# Crystals of space group I-4: calculated minimum direct gaps

I calculated the minimum direct gaps of 16 crystals of space group I-4 with HSE06@PBE, using GPAW, and collect the results in the table below. Before these calculations, I had relaxed all structures with PBEsol. The mean atomic mass follows from the formula and does not depend on the calculations.

```
crystal     mean atomic mass (u)  minimum direct gap (eV)
ZnIn2S4                       60                    2.574
BBiO4                         47                    2.679
AlNO4                         17                    8.677
GeSnSe4                       85                    2.007
Al2CdTe4                      97                    2.473
RbLaAu4O8                     81                    3.258
SnSiO4                        35                    5.357
MgZrHfPbO6                    60                    4.597
MgSO4                         20                    7.447
MgCdSn2P4                     62                    1.633
Mg5Te4Se                      71                    3.179
Li3AgH8N4                     12                    3.557
Al5SbP4                       38                    2.332
In5SbP4                       82                    1.025
HfZn4SiO8                     43                    4.357
LiIn2AuSe4                    94                    1.051
```

On the whole, the mean atomic mass falls as the minimum direct gap rises: where the minimum direct gap is larger, the mean atomic mass is mostly lower. This does not hold for RbLaAu4O8 and Al5SbP4. Although RbLaAu4O8 has the larger minimum direct gap (3.258 eV against 2.332 eV), its mean atomic mass (81 u) is higher than that of Al5SbP4 (38 u). The minimum direct gap ranges from 1.025 eV for In5SbP4 to 8.677 eV for AlNO4. Of the crystals in the table, 7 contain oxygen. Their minimum direct gap averages 5.196 eV, against 2.203 eV for all others. Calculations of this kind do not show whether all of these crystals can be made, and some of them exist only on paper.